# Table of computed maximum atomic spin moment and maximum gap near the Fermi level for point defects in crystals that contain bromine

This table gives calculated values of the maximum atomic spin moment and maximum gap near the Fermi level for 10 point defects in crystals that contain bromine. The calculations used PBE+D3(BJ) and were carried out in VASP.

| crystal | crystal structure | defect | max. spin moment of an atom (μB) | max. gap near the Fermi level (eV) |
|---|---|---|---|---|
| CdBr2 | R-3m | Cd vacancy, cell of 35 atoms | 0.172 | 2.730 |
| Cd2BrCl3 | P3m1 | S-doped, cell of 24 atoms | 0.379 | 2.442 |
| Te6Br2O11 | Cmcm | S-doped, cell of 38 atoms | 0.436 | 1.850 |
| Al2Se2BrCl | Pmm2 | Al vacancy (next to 2 Cl and 4 Se), −1.2% biaxial strain in the (001) plane, cell of 23 atoms | 0.249 | 1.630 |
| MgCdI2Br2 | Pmm2 | 12.5% Te | 0.423 | 1.558 |
| ZrHfBr8 | P2 | Br interstitial, cell of 31 atoms | 0.345 | 1.435 |
| SbSBr | Pnma | S-on-Br antisite, cell of 24 atoms | 0.220 | 1.403 |
| AuBr | P4_2/ncm | 6.25% Cd, +1.2% biaxial strain in the (001) plane | 0.195 | 0.687 |
| VBrCl | Cm | Br vacancy, cell of 35 atoms | 2.649 | 0.672 |
| GaSBr | Pmmn | Te-doped, cell of 24 atoms | 0.413 | 0.421 |

The values of the maximum gap near the Fermi level span the interval between 0.421 eV, found for Te-doped GaSBr, and 2.730 eV, found for the Cd vacancy in CdBr2. In the present set, the maximum atomic spin moment offers no clear indication of the maximum gap near the Fermi level. A comparison of averages gives a mean maximum gap near the Fermi level of 2.243 eV for the 3 crystals that contain cadmium, against 1.157 eV for all other entries.